Results for crystals of space group R3: band gap and refractive index

The band gap and refractive index of 6 crystals of space group R3 were obtained from r2SCAN calculations performed with the unnamed plane-wave code and are collected in the table.

| crystal | band gap (eV) | long-wavelength refractive index |
|---|---|---|
| AlGa5N6 | 2.748 | 2.28 |
| ZnIn2SnO6 | 1.889 | 2.09 |
| Y2Sc3GaN6 | 1.532 | 2.52 |
| NaTi2BiO6 | 3.091 | 2.43 |
| AlIn3O6 | 2.436 | 2.03 |
| ScGa5N6 | 2.636 | 2.38 |

The refractive index and the band gap appear to be unrelated within this set. The largest band gap in the table is found for NaTi2BiO6 (3.091 eV), and the smallest for Y2Sc3GaN6 (1.532 eV).